### Point defects in crystals that contain indium compared by maximum shift of a host atom and outward shift of the neighbours

This table collects 9 point defects in crystals that contain indium together with their maximum shift of a host atom and outward shift of the neighbours. The values come from calculations with PET-OMat-S, run in UPET 0.3.1.

| crystal | crystal structure | defect | max. shift of a host atom (Å) | mean outward shift of neighbours (Å) |
|---|---|---|---|---|
| AlGa3In2As6 | C2 | In vacancy (site 2 of 2), cell of 35 atoms | 0.732 | 0.145 |
| AlGaInAs3 | Cm | In-on-Ga antisite, cell of 36 atoms | 0.141 | 0.134 |
| Al3InN4 | P3m1 | In vacancy (site 2 of 2), cell of 47 atoms | 0.236 | 0.081 |
| Na3In | I4/mmm | In vacancy, cell of 31 atoms | 0.147 | 0.074 |
| AlIn2Sb2As | P3m1 | As-on-In antisite (next to 1 As and 3 Sb), +2% biaxial strain in the (0001) plane, cell of 24 atoms | 0.075 | -0.019 |
| AlIn3P4 | P-43m | Al-on-In antisite, cell of 32 atoms | 0.152 | -0.152 |
| AlInP2 | P-4m2 | In vacancy, cell of 31 atoms | 0.271 | -0.210 |
| AlIn6Sb7 | R3 | Sb vacancy (site 3 of 3), cell of 41 atoms | 0.473 | -0.236 |
| GaIn2SbAs2 | P3m1 | In vacancy (next to 4 As), cell of 23 atoms | 0.293 | -0.276 |

If you compare the maximum shift of a host atom with the outward shift of the neighbours, no clear pattern shows up in this table. Of all the crystals in the table, the In vacancy in AlGa3In2As6 has the largest maximum shift of a host atom, 0.732 Å, and the As-on-In antisite in AlIn2Sb2As has the smallest, 0.075 Å.